### Crystals that contain magnesium: Poisson's ratio, density and elastic constant C44

The table lists 8 crystals that contain magnesium. For each one it gives the Poisson's ratio, density and elastic constant C44. All values were calculated with LDA in Quantum ESPRESSO.

| crystal | structure | Poisson's ratio | density (g/cm³) | C44 (GPa) |
|---|---|---|---|---|
| MgHgS2 | R3m | 0.380 | 5.170 | 14 |
| MgHgO2 | R-3m | 0.378 | 8.358 | 5 |
| MgTe | wurtzite | 0.364 | 3.905 | 10 |
| MgCl2 | R-3m | 0.267 | 2.519 | 6 |
| MgBe2As2 | P-3m1 | 0.254 | 4.182 | 32 |
| Mg3ZnO4 | R-3m | 0.248 | 4.615 | 97 |
| Mg2Si | antifluorite | 0.176 | 2.078 | 49 |
| Mg2Ge | antifluorite | 0.171 | 3.243 | 47 |

As a rule, a higher Poisson's ratio comes with a lower elastic constant C44. There may be exceptions. Take MgHgS2 and MgCl2. The Poisson's ratio of MgHgS2 is higher (0.380 vs. 0.267), but its elastic constant C44 is higher (14 GPa vs. 6 GPa). This goes against the trend. Of all crystals in the table, Mg3ZnO4 has the highest elastic constant C44 (97 GPa). MgHgO2 has the lowest elastic constant C44 (5 GPa).